# Table of mean nearest-neighbour distance, surface energy and density of states near the Fermi level for films with (001) faces

Consider 10 films with (001) faces. For each of them, mean nearest-neighbour distance, surface energy and density of states near the Fermi level were calculated with r2SCAN+SOC, using the unnamed plane-wave code, and the results are collected in the table.

| crystal | crystal structure | film | mean nearest-neighbour distance (Å) | surface energy (J/m²) | DOS within 0.2 eV of the Fermi level (states/eV per atom) |
|---|---|---|---|---|---|
| InTe(001) | rock salt | 18.9 Å | 3.081 | 0.26 | 0.434 |
| Nb(001) | bcc | 11.4 Å | 2.791 | 2.49 | 1.125 |
| Pd(001) | fcc | 17.6 Å | 2.755 | 1.75 | 1.973 |
| Nb2W(001) | I4/mmm | 9.7 Å | 2.747 | 2.66 | 1.198 |
| Pt(001) | fcc | 3.9 Å | 2.709 | 2.08 | 1.556 |
| CaRu4Sn6(001) | I-42m | 9.8 Å | 2.669 | 1.47 | 0.723 |
| Cu3Sn(001) | Pmmn | 14.3 Å | 2.592 | 0.89 | 0.347 |
| HfTa2C3(001) | I4/mmm | 13.5 Å | 2.192 | 1.75 | 0.304 |
| HfTi4N4(001) | I4/m | 8.4 Å | 2.049 | 1.62 | 0.454 |
| ThB12(001) | Fm-3m | 11.3 Å | 1.785 | 3.63 | 0.271 |

If the crystals are sorted by mean nearest-neighbour distance, the surface energy column does not follow in any clear way. At the top of the range stands ThB12(001), with a surface energy of 3.63 J/m². At the bottom stands InTe(001), with 0.26 J/m².